**Computed band gaps for a set of crystals of space group P2_1/m that contain oxygen**

For 16 crystals of space group P2_1/m that contain oxygen, the table reports band gaps as obtained from calculations with r2SCAN. These calculations were carried out in VASP 6.6.1. The crystal structures were relaxed beforehand with PBEsol. Mean atomic masses are fixed by the composition. They do not depend on the calculations.

| crystal | band gap (eV) | mean atomic mass (u) |
|---|---|---|
| GeSnO2 | 0.440 | 56 |
| TaVO5 | 1.843 | 45 |
| GeSnO4 | 1.960 | 43 |
| Rb2AgPO4 | 2.778 | 47 |
| YCdBrO2 | 2.832 | 63 |
| CaTeO3 | 3.207 | 43 |
| ZrTiO4 | 3.276 | 34 |
| NaHO | 3.675 | 13 |
| Na2SiSnCO7 | 3.904 | 26 |
| RbHO | 3.925 | 34 |
| K2SiSnCO7 | 3.950 | 29 |
| Li2SiSnCO7 | 3.995 | 24 |
| BaSeO3 | 4.210 | 53 |
| LaScO3 | 4.274 | 46 |
| LaLuO3 | 4.350 | 72 |
| LaYO3 | 4.442 | 55 |

LaYO3 shows the largest band gap in the table, with 4.442 eV. GeSnO2 lies at the other end, with 0.440 eV. The band gap varies without a clear dependence on the mean atomic mass. Averaged over the 3 crystals that contain lanthanum, the band gap is 4.355 eV. For the rest of the table the mean is 3.077 eV. A single element is replaced by the next one down its group in the series Li2SiSnCO7 3.995 eV, Na2SiSnCO7 3.904 eV, K2SiSnCO7 3.950 eV. The band gap shows no steady trend across these replacements.

Not every crystal considered here is known to be producible. Calculations of this type cannot decide that question, and some of the crystals exist only in theory.